Computed formation energy and maximum atomic spin moment of crystals of space group Cmc2_1 that contain oxygen

We calculated the formation energy and maximum atomic spin moment of 8 crystals of space group Cmc2_1 that contain oxygen with PBE+U. The calculations were run in VASP, and the results are collected in the table below. The mean atomic mass is given from the formula of each crystal. No calculation of the structure enters it.

```
crystal     mean atomic mass (u)  formation energy (eV/atom)  max. spin moment of an atom (μB)
Cr2SiO5                    26.51                       -2.52                               3.0
Li2Mn3GeO8                 27.09                       -2.09                               3.8
ScV3FeO8                   29.36                       -2.62                               4.2
NaMn4SbO7                  36.65                       -1.95                               4.5
SrNb2Co2O9                 38.23                       -2.42                               2.9
CrAg2OF4                   44.97                       -1.84                               2.6
Mn2Tl2O5                   66.51                       -1.40                               4.6
Mn2Bi3O7                   70.73                       -1.72                               4.3
```

The formation energy ranges from -2.62 eV/atom for ScV3FeO8 to -1.40 eV/atom for Mn2Tl2O5. As a rule, crystals with a higher formation energy also have a higher mean atomic mass, though the tendency is not strict. Compare Cr2SiO5 with ScV3FeO8: the formation energy of Cr2SiO5 is higher (-2.52 eV/atom against -2.62 eV/atom), while its mean atomic mass is lower (26.51 u against 29.36 u). This runs against the tendency. Of the crystals listed, 4 contain manganese. Their mean formation energy is -1.79 eV/atom, while that of the others is -2.35 eV/atom. Whether all of these crystals can be prepared is not something these calculations can answer. Some are known only from calculations.